Collected here are 14 crystals of four elements together with their density of states near the Fermi level and maximum atomic spin moment, as calculated in VASP with PBE+D3(BJ).

| crystal | DOS within 0.2 eV of the Fermi level (states/eV per atom) | max. spin moment of an atom (μB) |
|---|---|---|
| VBi2SbI2 (P-6m2) | 0.843 | 2.0 |
| ScVAs2I2 (Cm) | 0.316 | 1.5 |
| HfTaVSe6 (R3) | 0.466 | 1.5 |
| HfVTe2Se2 (Pm) | 0.475 | 1.4 |
| HfTaVSe6 (P3m1) | 0.456 | 1.2 |
| VPtTe2Se2 (Cm) | 0.465 | 1.0 |
| VWSe3S (P3m1) | 0.229 | 0.8 |
| VAlAs2I2 (Cm) | 0.296 | 0.8 |
| TiVSeS3 (P3m1) | 0.388 | 0.8 |
| NbVAs2Br2 (Cm) | 0.735 | 0.7 |
| LiVNCl (P-6m2) | 0.460 | 0.7 |
| VSnSe3S (Cm) | 0.479 | 0.7 |
| TiVSe2S2 (P2/m) | 0.567 | 0.5 |
| ReWTe2S2 (Pm) | 0.437 | 0.2 |

The maximum atomic spin moment does not follow the density of states near the Fermi level in any clear way here.